Calculations with MACE-MPA-0 in MACE supplied the outward shift of the neighbours and maximum shift of a host atom for the 8 point defects in crystals that contain platinum listed here.

```
crystal	crystal structure	defect	mean outward shift of neighbours (Å)	max. shift of a host atom (Å)
CsPt2Se3	R-3m	Pt vacancy (6-fold site), cell of 23 atoms	0.24	0.81
Al3CuPt	P3m1	Al-on-Cu antisite, cell of 30 atoms	0.06	0.14
Al4Co2PtRu	Cmmm	Al-on-Pt antisite, −1.5% biaxial strain in the (001) plane, cell of 32 atoms	0.01	0.12
Ti2NiPtSi2	Pmn2_1	Ni-on-Si antisite (next to 1 Ni, 3 Pt and 5 Ti), cell of 24 atoms	-0.03	0.12
In6PtGe2O9	Fm-3m	O vacancy (14-fold site), cell of 35 atoms	0.00	0.11
Fe6CoPt	R-3m	Fe vacancy (next to 3 Co, 10 Fe and 1 Pt), cell of 31 atoms	-0.01	0.08
Fe6PdPt	P4/mmm	Fe-on-Pd antisite, cell of 32 atoms	-0.04	0.04
Pt6WMo2	C2/m	W-on-Mo antisite, cell of 27 atoms	0.00	0.02
```

Of all the entries, the Pt vacancy in CsPt2Se3 shows the largest outward shift of the neighbours and the Fe-on-Pd antisite in Fe6PdPt the smallest: 0.24 Å against -0.04 Å. There is a general tendency for the maximum shift of a host atom to be larger where the outward shift of the neighbours is larger. The tendency does not hold everywhere. For the W-on-Mo antisite in Pt6WMo2, the outward shift of the neighbours is 0.00 Å, above the -0.03 Å of the Ni-on-Si antisite in Ti2NiPtSi2, but the maximum shift of a host atom of the W-on-Mo antisite in Pt6WMo2, 0.02 Å, is smaller than that of the Ni-on-Si antisite in Ti2NiPtSi2, 0.12 Å.